**Table of distance to the site's neighbours and density of states near the Fermi level for point defects in crystals that contain vanadium**

The following table collects the calculated distance to the site's neighbours and density of states near the Fermi level of 10 point defects in crystals that contain vanadium. The calculations were carried out in VASP 6.6.1 at the PBEsol level.

```
crystal,crystal structure,defect,mean distance to neighbours (Å),DOS within 0.4 eV of the Fermi level (states/eV per atom)
ZrV2,I4_1/amd,"25% Hf, −1.2% biaxial strain in the (001) plane",3.024,1.8
V3Si,Pm-3n,"Ge-doped, cell of 32 atoms",2.636,1.2
V3Co,Pm-3n,12.5% Ga,2.611,1.0
VFeRu2,Heusler,25% Ta,2.623,0.9
V3Ir,Pm-3n,12.5% Ni,2.618,0.9
Ti3VC2N2,R3m,25% S,2.494,0.5
Hf3VN4,R-3m,16.7% Zr,2.250,0.5
VBO3,R-3c,"Ti-doped, cell of 40 atoms",2.001,0.4
Nb3VC2N2,P3m1,12.5% Cl,2.322,0.4
TaVBe2B2,P-6m2,"W-doped, cell of 24 atoms",2.379,0.2
```

The largest distance to the site's neighbours in the table belongs to ZrV2 with 25% Hf, with 3.024 Å, and the smallest to Ti-doped VBO3, with 2.001 Å. Crystals with a larger distance to the site's neighbours tend to have a higher density of states near the Fermi level as well. The tendency does not hold for W-doped TaVBe2B2 and Hf3VN4 with 16.7% Zr. With a distance to the site's neighbours of 2.379 Å, W-doped TaVBe2B2 exceeds Hf3VN4 with 16.7% Zr (2.250 Å), but the density of states near the Fermi level of W-doped TaVBe2B2, 0.2 states/eV per atom, is lower than that of Hf3VN4 with 16.7% Zr, 0.5 states/eV per atom.